## Crystals of space group R3m: maximum zone-centre phonon frequency without LO shift, Poisson's ratio, volume per atom and density

The table lists the maximum zone-centre phonon frequency without LO shift, Poisson's ratio, volume per atom and density of 12 crystals of space group R3m, all calculated with LDA in CP2K 2026.2.

```
crystal,"max. phonon at Γ, no LO shift (cm⁻¹)",Poisson's ratio,volume per atom (Å³),density (g/cm³)
BiSbTeSe2,181,0.25,28.167,7.27
GeBi2Se4,204,0.33,26.230,7.29
GeAs2Te3S,234,0.25,24.486,6.17
ScSb3Te2Se4,250,0.25,26.756,6.09
GaInSe2,271,0.25,25.905,5.49
Bi3SbS6,272,0.24,23.994,6.51
AlGaSbAs,330,0.25,25.257,4.82
AlIn3Sb3P,356,0.29,29.886,5.33
ZrTiPTe2,376,0.24,22.207,6.36
Ga7AsP6,393,0.24,20.055,4.43
Si7Sn3,484,0.23,23.245,3.95
GaBP2,737,0.21,15.355,3.85
```

Sorting the table by volume per atom shows the Poisson's ratio increasing for the most part. BiSbTeSe2 and GeBi2Se4 do not fit the pattern. With 28.167 Å³, BiSbTeSe2 has a larger volume per atom than GeBi2Se4 with 26.230 Å³, yet the Poisson's ratio of BiSbTeSe2 (0.25) is lower than that of GeBi2Se4 (0.33). The volume per atom ranges from 15.355 Å³ for GaBP2 to 29.886 Å³ for AlIn3Sb3P. The 5 crystals that contain antimony have a mean volume per atom of 26.812 Å³, the remainder one of 22.498 Å³.

LDA usually gives volumes slightly smaller than measured, and hence densities slightly too high.